## Values of minimum direct gaps calculated for crystals that contain selenium

The minimum direct gaps reported here for 10 crystals that contain selenium are calculated values. They were obtained with VASP, using HSE12s. Prior to these calculations, all structures had been relaxed with r2SCAN. Unlike the other columns, the mean atomic mass is not obtained from the calculations but from the formula of each crystal.

| crystal | minimum direct gap (eV) | mean atomic mass (u) |
|---|---|---|
| SnPb5TeSe5 (P3m1) | 0.62 | 140 |
| SrAg2Se2 (P-3m1) | 1.61 | 92 |
| TaCu3Se4 (P-43m) | 1.86 | 86 |
| InCuSe2 (P-4m2) | 0.90 | 84 |
| In4Cu2AsPSe4 (C222) | 0.83 | 84 |
| Ge5SnTeSe5 (P3m1) | 0.72 | 84 |
| AlGaSe5 (I-4) | 2.48 | 70 |
| ZnCu2GeSe2S2 (Pmn2_1) | 1.72 | 61 |
| Al4Cu2AsPSe4 (C222) | 2.06 | 55 |
| CaMg3Se4 (Cm) | 3.55 | 54 |

The mean atomic masses and minimum direct gaps in the table are broadly anticorrelated: crystals with a higher mean atomic mass mostly show a smaller minimum direct gap. This trend is not followed by SrAg2Se2 and Ge5SnTeSe5. For SrAg2Se2, the mean atomic mass is 92 u and the minimum direct gap is 1.61 eV, while for Ge5SnTeSe5 they are 84 u and 0.72 eV. Thus the mean atomic mass of SrAg2Se2 is higher, but its minimum direct gap is larger.